Electronic permittivity and mean nearest-neighbour distance of crystals of two elements

Below are electronic permittivity and mean nearest-neighbour distance of 13 crystals of two elements. We calculated them with VASP at the PBEsol level.

```
crystal,structure,electronic relative permittivity,mean nearest-neighbour distance (Å)
RbO,Immm,2.77,2.148
AgBr,rock salt,6.50,2.836
LiH,rock salt,4.72,1.986
LiBr,zinc blende,2.85,2.514
BaF2,fluorite,2.39,2.675
SrO2,I4/mmm,3.38,1.850
SiO2,Fddd,2.37,1.616
RbN3,P4/mmm,2.54,1.657
GeO2,C222_1,2.77,1.739
RbI,rock salt,2.87,3.650
TiO2,P6_422,3.66,1.808
BaS,P6_3/mmc,3.97,3.064
MgC2,P4_2/mnm,4.26,1.552
```

Knowing the mean nearest-neighbour distance tells little about the electronic permittivity here. The highest electronic permittivity in the table belongs to AgBr, at 6.50. The lowest belongs to SiO2, at 2.37.